**Computed maximum instantaneous d-shell moment and Sommerfeld coefficient of crystals of space group P3m1**

I calculated the maximum instantaneous d-shell moment and Sommerfeld coefficient of 6 crystals of space group P3m1 with PBEsol+DMFT, using w2dynamics, and collected the results in the following table. All crystals had first been relaxed with PBEsol, and these structures were then used for the calculations. The calculations assume a paramagnet at 600 K.

```
crystal,max. instantaneous moment of a d shell (μB),Sommerfeld coefficient γ (mJ/(K²·mol of atoms))
TiTa3N2,1.488,1.005
Ta3VCN3,1.719,1.020
NbGaN2,1.631,1.110
Nb3VCN3,1.732,1.282
NbVN2,1.762,1.872
FeCo3Si2,1.749,11.278
```

NbVN2 had the largest maximum instantaneous d-shell moment of all the crystals, 1.762 μB, whereas the maximum instantaneous d-shell moment of TiTa3N2 was the smallest, 1.488 μB. I found that a larger maximum instantaneous d-shell moment usually went together with a larger Sommerfeld coefficient. This did not hold for Ta3VCN3 and NbGaN2. The maximum instantaneous d-shell moment of Ta3VCN3 was larger, 1.719 μB against 1.631 μB, yet its Sommerfeld coefficient was smaller, 1.020 mJ/(K²·mol of atoms) against 1.110 mJ/(K²·mol of atoms).